The table lists the maximum zone-centre phonon frequency without LO shift, minimum direct gap and shear modulus of 8 crystals of three elements. All values were calculated with rev-vdW-DF2 in VASP.

| crystal | structure | max. phonon at Γ, no LO shift (cm⁻¹) | minimum direct gap (eV) | shear modulus (GPa) |
|---|---|---|---|---|
| B2SbN3 | P6_3/mcm | 1150.5 | 0.58 | 71.8 |
| GaBP2 | P-6m2 | 594.2 | 0.97 | 23.3 |
| HfSeS | P3m1 | 299.2 | 1.54 | 25.9 |
| ZrPbBr6 | P312 | 209.3 | 2.58 | 4.3 |
| Hg2ICl | I4mm | 228.6 | 2.26 | 6.5 |
| Sn2H2Se | C2/m | 1254.0 | 0.99 | 9.8 |
| BiSbS3 | R3m | 268.3 | 0.41 | 23.0 |
| SnPbO2 | P4mm | 424.8 | 1.89 | 20.0 |

There is a trend in the table. Crystals with a higher shear modulus tend to have a smaller minimum direct gap. Compare HfSeS with BiSbS3. The shear modulus is higher for HfSeS (25.9 GPa) than for BiSbS3 (23.0 GPa). But the minimum direct gap of HfSeS (1.54 eV) is larger than that of BiSbS3 (0.41 eV).